**Defect formation energy and gap between filled and empty levels in tellurium vacancies in crystals that contain tellurium**

The table below lists the defect formation energy and gap between filled and empty levels of 6 tellurium vacancies in crystals that contain tellurium, all calculated with PBE in VASP.

```
crystal      crystal structure                                                       defect  defect formation energy (eV)  gap between filled and empty levels (eV)
Sb2As2Te5Se                 Cm                   Te vacancy (site 3 of 5), cell of 29 atoms                           1.2                                       0.2
Ga7Te10                    R32                   Te vacancy (site 3 of 5), cell of 33 atoms                           1.5                                       0.0
BiSbTe3                      –  Te vacancy (next to 4 Bi and 2 Sb), sheet, cell of 19 atoms                           1.7                                       0.1
LiInTe2                  I-42d                                 Te vacancy, cell of 31 atoms                           1.7                                       1.1
CrAgTe2                    R3m                   Te vacancy (4-fold site), cell of 27 atoms                           2.3                                       0.0
Mg2Zn3Te4Se                R3m                   Te vacancy (site 4 of 4), cell of 29 atoms                           3.1                                       0.6
```

In this table, the gap between filled and empty levels and the defect formation energy show no clear relation to each other.

These defects carry no charge, and their energies are calculated for atoms exchanged with the pure elements.